Calculated formation energy and net spin moment per atom for crystals of space group Immm that contain oxygen

The table below covers 9 crystals of space group Immm that contain oxygen. The formation energy and net spin moment per atom in it were calculated with PBE, using Quantum ESPRESSO 7.5. Unlike the other values, the mean atomic mass doesn't come from a calculation. The formula fixes it.

| crystal | mean atomic mass (u) | formation energy (eV/atom) | net moment per atom (μB) |
|---|---|---|---|
| Pt2RhIrO8 | 67.77 | -0.610 | 0.05 |
| Zr3VO8 | 37.72 | -3.067 | 0.08 |
| ZrTi2RuO8 | 34.67 | -2.547 | 0.17 |
| TiRu2GeO8 | 37.55 | -1.569 | 0.17 |
| Nb3CrO8 | 38.23 | -2.451 | 0.22 |
| Ta3CrO8 | 60.24 | -2.535 | 0.22 |
| TiV3O8 | 27.39 | -2.507 | 0.25 |
| Ca2Ni3O5 | 33.62 | -1.524 | 0.32 |
| V3CrO8 | 27.73 | -2.255 | 0.42 |

A crystal with a larger net spin moment per atom here usually has a lower mean atomic mass, though it isn't a strict rule. If you compare Nb3CrO8 with ZrTi2RuO8, it goes against the trend. Nb3CrO8 has the larger net spin moment per atom (0.22 μB against 0.17 μB), and still its mean atomic mass (38.23 u) is higher than that of ZrTi2RuO8 (34.67 u). Likewise for Ta3CrO8 and Zr3VO8: Ta3CrO8 comes with the larger net spin moment per atom (0.22 μB versus 0.08 μB), and still the mean atomic mass of Ta3CrO8 is higher than that of Zr3VO8, 60.24 u as opposed to 37.72 u. Averaged over the 3 crystals that contain chromium, the net spin moment per atom is 0.29 μB, while the others come to 0.17 μB. Calculations of this kind do not show whether all of these crystals can be made, and some of them exist only on paper.